The table below lists the work function and mean nearest-neighbour distance of 16 films with (001) faces, calculated with PBEsol in VASP 6.6.1.

| crystal | crystal structure | film | work function (eV) | mean nearest-neighbour distance (Å) |
|---|---|---|---|---|
| CaBi2(001) | Cmcm | 6.8 Å | 3.9 | 3.2419 |
| Ga2Cd(001) | – | 8 Å, Ga at the surface | 4.3 | 2.9837 |
| CuAgSn(001) | – | 13 Å, Sn at the surface | 4.4 | 2.6931 |
| RuWMo(001) | – | 13 Å, Ru at the surface | 4.7 | 2.6086 |
| Ti2Pd3(001) | Cmcm | 6.8 Å | 4.4 | 2.5628 |
| MgMn2CdGe2(001) | – | 13 Å, Cd at the surface | 4.1 | 2.5615 |
| TaNbWSi6(001) | – | 13 Å, W at the surface | 4.6 | 2.5422 |
| Al2Ni(001) | – | 12 Å, Ni at the surface | 4.5 | 2.5331 |
| TiSi(001) | Pnma | 7.4 Å | 4.1 | 2.4420 |
| W(001) | Pm-3n | 3.1 Å | 4.4 | 2.4189 |
| CoIrSiGe(001) | P2_1 | 9.4 Å | 5.0 | 2.3410 |
| CoSi(001) | – | 9 Å, Co at the surface | 4.6 | 2.2871 |
| HfC(001) | rock salt | 6.9 Å | 4.0 | 2.2526 |
| NiSi(001) | Pnma | 5.5 Å | 4.3 | 2.2239 |
| Ti2N(001) | rutile | 4.5 Å | 3.5 | 1.9531 |
| PtO2(001) | Pnnm | 6.3 Å | 5.7 | 1.9331 |

In this table there is no clear relation between the mean nearest-neighbour distance and the work function.